For 12 crystals with the zinc-blende structure, the effective electron mass and volume per atom were calculated with rSCAN. The program used was GPAW. The table below shows the results.

```
crystal  electron mass (mₑ)  volume per atom (Å³)
BAs                    0.29                13.682
ZnS                    0.20                19.427
AlP                    0.32                20.480
GaP                    0.30                20.541
ZnSe                   0.13                22.557
AlAs                   0.31                22.888
GaAs                   0.05                22.914
InP                    0.07                25.577
CuI                    0.18                27.694
ZnTe                   0.11                28.363
CdSe                   0.09                28.691
CdTe                   0.09                34.987
```

As a rule of thumb for this table, the larger the effective electron mass, the smaller the volume per atom. Not every pair of crystals follows it. The tendency does not hold for AlAs and ZnS. For AlAs, the effective electron mass is 0.31 mₑ and the volume per atom is 22.888 Å³. For ZnS, they are 0.20 mₑ and 19.427 Å³. So AlAs has the larger effective electron mass but the larger volume per atom.